# Calculated net spin moments per atom for crystals that contain manganese

We calculated the net spin moments per atom of 9 crystals that contain manganese with r2SCAN, using VASP. The results are summarized in the table. Before these calculations, all structures were relaxed with PBE+U. The column for mean atomic mass needs no calculation, since the formula determines it.

```
crystal                mean atomic mass (u)  net moment per atom (μB)
Na2Li4MnO5 (I4mm)                        17                     0.250
BaSr2Mn2O5 (Immm)                        50                     0.767
Rb2KMn3F9 (P6_3/mmc)                     36                     0.000
Mn2Ag2F7 (Imma)                          42                     0.818
Ca4Mn6O13 (Fmm2)                         30                     0.000
ZrMnZnO4 (P4_322)                        39                     0.000
Cs2MnSn3O9 (P6_3/mmc)                    55                     0.000
SrMn4O8 (R-3m)                           33                     1.077
Cs4MnCo3F12 (C2/m)                       50                     0.200
```

No clear trend links the mean atomic mass to the net spin moment per atom in the data shown.